Data for crystals that contain antimony: calculated band gap and formation energy

We calculated the band gap and formation energy of 12 crystals that contain antimony with r2SCAN+D3(BJ). The calculations were run in GPAW, and the results are collected in the table below. The mean atomic mass needs no calculation of this kind, since it is fixed by the formula of each crystal.

```
crystal	structure	band gap (eV)	mean atomic mass (u)	formation energy (eV/atom)
Bi3SbTeSe3S2	Cm	0.522	118	-0.390
SbAsS2I2	Pmc2_1	1.700	86	-0.430
GaSb3Te2Se2S2	Cm	0.528	91	-0.277
B7SbP8	Pmm2	0.000	28	0.260
CaMg2SbN	P4/mmm	0.486	45	-0.949
Bi5SbTe9	Cm	0.652	154	-0.239
Sb2TeSe2	C2/m	0.178	106	-0.231
Sb4Te3Se3	P2/m	0.000	111	-0.184
Sb2Te2Se	P-1	0.266	116	-0.171
Sb8TeSe5S6	Pm	0.897	84	-0.314
SbAsS2I2	P2_1/m	1.671	86	-0.432
ScSb3Te2Se4	Cm	0.756	98	-0.648
```

- As a rule, crystals with a larger band gap have a lower formation energy, though the tendency is not strict.
- Sb8TeSe5S6 and CaMg2SbN show an exception. The band gap is larger for Sb8TeSe5S6 (0.897 eV, against 0.486 eV for CaMg2SbN), yet the formation energy of Sb8TeSe5S6 is higher: -0.314 eV/atom against -0.949 eV/atom.
- Among these crystals the formation energy is highest for B7SbP8 and lowest for CaMg2SbN, with values of 0.260 eV/atom and -0.949 eV/atom.